This table covers 18 crystals that contain antimony. The columns give formation energies, calculated with PBEsol in GPAW. Unlike the other values, the mean atomic mass is fixed by the formula.

| crystal | structure | mean atomic mass (u) | formation energy (eV/atom) |
|---|---|---|---|
| LaCd2SbO6 | R-3 | 58.15 | -1.8509 |
| NaLiSb2Se4 | Cm | 73.67 | -0.6150 |
| Rh4SbAs | R-3m | 101.39 | -0.3467 |
| Bi3SbTe3Se3 | Cm | 136.84 | -0.2550 |
| In7Au4Sb | Amm2 | 142.78 | -0.2343 |
| Sb4AsPS4 | Cm | 72.12 | -0.1911 |
| Sn2SbI | P3m1 | 121.52 | -0.1739 |
| Ga2In3Sb5 | C2 | 109.27 | -0.1014 |
| Ge2Sb2Te3SeS | Cm | 98.07 | -0.0996 |
| CuSbS2 | P3m1 | 62.36 | -0.0611 |
| AuSbSeS | R3m | 107.44 | -0.0430 |
| GaIn2TlSb4 | Pm | 123.85 | -0.0284 |
| GaIn2Sb3 | P-3m1 | 110.77 | 0.0126 |
| Al2InBSb3P | Amm2 | 71.98 | 0.0428 |
| InAuSb2 | P3m1 | 138.83 | 0.1013 |
| NiSnSb2 | R3m | 105.23 | 0.1101 |
| AlB2Sb2P | P3m1 | 53.85 | 0.2275 |
| AlGaB2Sb4 | Pmm2 | 75.67 | 0.6191 |

The formation energy varies without clear relation to the mean atomic mass. Of the crystals in the table, 3 contain boron. Mean formation energy of this group: 0.2965 eV/atom. Mean formation energy of the others: -0.2518 eV/atom.

Whether all these crystals can be made is not shown by this kind of calculation. Some are known only on paper.